The following table reports calculated gap between filled and empty levels and maximum atomic spin moment for 13 point defects in crystals that contain sulfur, obtained with rVV10 in VASP 6.6.1.

```
crystal,crystal structure,defect,gap between filled and empty levels (eV),max. spin moment of an atom (μB)
Sb2S3,Pnma,"As-doped, cell of 40 atoms",0.257,0.282
WS2,P6_3/mmc,"Fe-doped, cell of 24 atoms",0.000,1.776
WMoSe2S2,P3m1,"Mo-on-Se antisite (next to 3 Mo), −1.5% biaxial strain in the (0001) plane, cell of 24 atoms",0.000,1.698
CoC2S2N2,C2/m,"C-on-S antisite, cell of 28 atoms",0.077,1.373
S,P3_2,"far pair of Co dopants, cell of 27 atoms",0.114,1.469
NiPS3,C2/m,"S vacancy (site 1 of 2), cell of 29 atoms",0.000,1.137
P2S7,P-1,"P vacancy (site 1 of 2), cell of 35 atoms",0.452,0.305
Ge2SeS,P2_1/m,"Al-doped, cell of 32 atoms",0.180,0.123
CrMoS4,P-6m2,25% As,0.000,0.970
GeSnS3,P2_1/c,"Bi-doped, cell of 40 atoms",0.208,0.296
WMoSe3S,Pmn2_1,"Fe-doped, cell of 24 atoms",0.000,2.029
MnSbS3,R-3,"S-on-Sb antisite, cell of 30 atoms",0.000,2.661
Sn2SeS,Pmn2_1,12.5% Al,0.161,0.146
```

The largest maximum atomic spin moment in the table belongs to the S-on-Sb antisite in MnSbS3 (2.661 μB) and the smallest maximum atomic spin moment to Al-doped Ge2SeS (0.123 μB). A larger maximum atomic spin moment is, for most of the crystals, accompanied by a smaller gap between filled and empty levels. This trend is not without exceptions. S (far pair of Co dopants) has a larger maximum atomic spin moment than CrMoS4 with 25% As (1.469 μB against 0.970 μB), yet its gap between filled and empty levels is larger (0.114 eV against 0.000 eV). Separating the 3 crystals that contain tungsten from the rest gives mean values of the maximum atomic spin moment of 1.834 μB and 0.876 μB, respectively.